This table covers 9 crystals that contain fluorine. Its columns hold the Young's modulus and mean nearest-neighbour distance, which we obtain from SevenNet-l3i5 calculations in SevenNet 0.13.0. The column of mean atomic mass needs no calculation. We read it off the formula.

\begin{tabular}{lrrr}
\hline
crystal & Young's modulus (GPa) & mean nearest-neighbour distance (Å) & mean atomic mass (u) \\
\hline
RbSnF3 (cubic perovskite) & 45 & 2.57 & 52.23 \\
NiF2 (P4\_2/mnm) & 108 & 2.03 & 32.23 \\
CrCuF4 (Cmmm) & 34 & 2.00 & 31.92 \\
RbNiF3 (cubic perovskite) & 108 & 2.24 & 40.23 \\
CaCdF4 (Cmmm) & 59 & 2.26 & 38.08 \\
Y3AlF12 (Im-3m) & 81 & 2.02 & 32.60 \\
CsCaF3 (cubic perovskite) & 67 & 2.48 & 46.00 \\
Mg3HgF8 (C2/m) & 89 & 2.04 & 35.46 \\
Mg6CdHgF16 (C2/m) & 92 & 2.03 & 31.78 \\
\hline
\end{tabular}

NiF2 and CrCuF4 have nearly the same mean atomic mass, 32.23 u and 31.92 u, yet their Young's modulus differs clearly: 108 GPa against 34 GPa. We see no clear link between the mean atomic mass and the Young's modulus here.